Collected below are 10 crystals of space group P-6m2 and their c-axis phonon-limited resistivity at 300 K and Debye temperature, each value the result of a PBEsol calculation in the unnamed code.

| crystal | c-axis phonon-limited resistivity at 300 K (μΩ cm) | elastic Debye temperature (K) |
|---|---|---|
| TaRuGe | 19 | 363.8 |
| HfAlC2 | 14 | 415.9 |
| HfAlWC | 98 | 434.8 |
| ZrAlWC | 115 | 471.8 |
| TiAlWC | 67 | 538.9 |
| Zr3MoN4 | 93 | 566.0 |
| HfTaNb2N4 | 60 | 624.0 |
| TiNbAlC | 37 | 645.3 |
| Nb5C2N3 | 118 | 721.4 |
| VMo3N4 | 36 | 777.0 |

Nb5C2N3 tops the list for c-axis phonon-limited resistivity at 300 K with 118 μΩ cm, while HfAlC2 comes last with 14 μΩ cm. No clear pattern links c-axis phonon-limited resistivity at 300 K and Debye temperature among these crystals. On average, the c-axis phonon-limited resistivity at 300 K comes to 93 μΩ cm for the 3 crystals that contain tungsten, and to 54 μΩ cm for the rest. Consider TiAlWC 67 μΩ cm, ZrAlWC 115 μΩ cm, HfAlWC 98 μΩ cm. One element moves down its group at each step, but the c-axis phonon-limited resistivity at 300 K goes up at some steps and down at others. Calculations of this kind cannot tell whether all of these crystals can actually be made, and some of them exist only on paper.